Listed below are 8 crystals of space group P2/c together with their mean nearest-neighbour distance, minimum direct gap, maximum zone-centre phonon frequency without LO shift and lattice parameter b, as calculated in the unnamed plane-wave code at the PBE level.

```
crystal,mean nearest-neighbour distance (Å),minimum direct gap (eV),"max. phonon at Γ, no LO shift (cm⁻¹)",b (Å)
KSbSe2,2.7741,1.28,211.25,6.6297
ZrTiO4,1.9619,2.83,779.95,5.5319
ZrGeO4,1.9329,3.44,805.49,5.5029
TaInO4,1.9789,3.73,779.47,5.8764
ZrSiO4,1.8236,3.82,890.41,5.3796
ZrHfO4,2.0756,4.19,766.83,5.6927
LuTaO4,1.9823,4.43,789.85,5.7722
YTaO4,1.9873,4.44,785.95,5.5357
```

For the mean nearest-neighbour distance, the extremes are KSbSe2 (2.7741 Å) and ZrSiO4 (1.8236 Å), the former being the largest and the latter the smallest. The maximum zone-centre phonon frequency without LO shift and the mean nearest-neighbour distance tend to move in opposite directions: a higher maximum zone-centre phonon frequency without LO shift mostly goes with a smaller mean nearest-neighbour distance. Compare LuTaO4 with ZrTiO4. The maximum zone-centre phonon frequency without LO shift is 789.85 cm⁻¹ for LuTaO4 and 779.95 cm⁻¹ for ZrTiO4, so LuTaO4 has the higher maximum zone-centre phonon frequency without LO shift, but its mean nearest-neighbour distance is larger: 1.9823 Å against 1.9619 Å. YTaO4 also departs from the pattern when set against TaInO4: its maximum zone-centre phonon frequency without LO shift is higher (785.95 cm⁻¹ against 779.47 cm⁻¹), yet its mean nearest-neighbour distance is larger (1.9873 Å against 1.9789 Å).